## Formation energy, mean nearest-neighbour distance and band gap of crystals of four elements

For 10 crystals of four elements I computed the formation energy, mean nearest-neighbour distance and band gap with PBEsol. The calculations were carried out in VASP 6.6.1, and the table summarizes the results. The calculations do not indicate which of these crystals can be synthesized, and some of them are purely hypothetical.

\begin{tabular}{lrrrr}
\hline
crystal & structure & formation energy (eV/atom) & mean nearest-neighbour distance (Å) & band gap (eV) \\
\hline
Rb2InAgCl6 & Fm-3m & -1.395 & 2.756 & 0.8 \\
Ca2NbFeO6 & P4/mmm & -2.579 & 2.041 & 0.0 \\
Mg4HfGeO8 & P3m1 & -2.646 & 1.901 & 3.4 \\
Y3ScIn2N6 & Pmmm & -1.195 & 2.346 & 0.4 \\
Rb2LiInCl6 & R-3m & -1.683 & 2.719 & 3.3 \\
SrTi2SnO6 & I-42m & -2.808 & 2.083 & 1.2 \\
RbKWCl6 & F-43m & -1.379 & 2.602 & 0.0 \\
Ba2LaTaO6 & C2/m & -3.181 & 2.178 & 3.6 \\
Zr2Hf3C4N & Cm & -1.224 & 2.288 & 0.0 \\
Ba2Ca3As2O2 & I4/mmm & -1.838 & 2.682 & 1.1 \\
\hline
\end{tabular}

The formation energy and the band gap broadly run against each other in this table. A higher formation energy usually comes with a smaller band gap. This does not hold for Rb2InAgCl6 and Ca2NbFeO6. Although Rb2InAgCl6 has the higher formation energy (−1.395 eV/atom against −2.579 eV/atom), its band gap (0.8 eV) is larger than that of Ca2NbFeO6 (0.0 eV). A further exception is found for Y3ScIn2N6 and RbKWCl6: Y3ScIn2N6 has the higher formation energy (−1.195 eV/atom against −1.379 eV/atom), yet its band gap of 0.4 eV is larger than the 0.0 eV of RbKWCl6.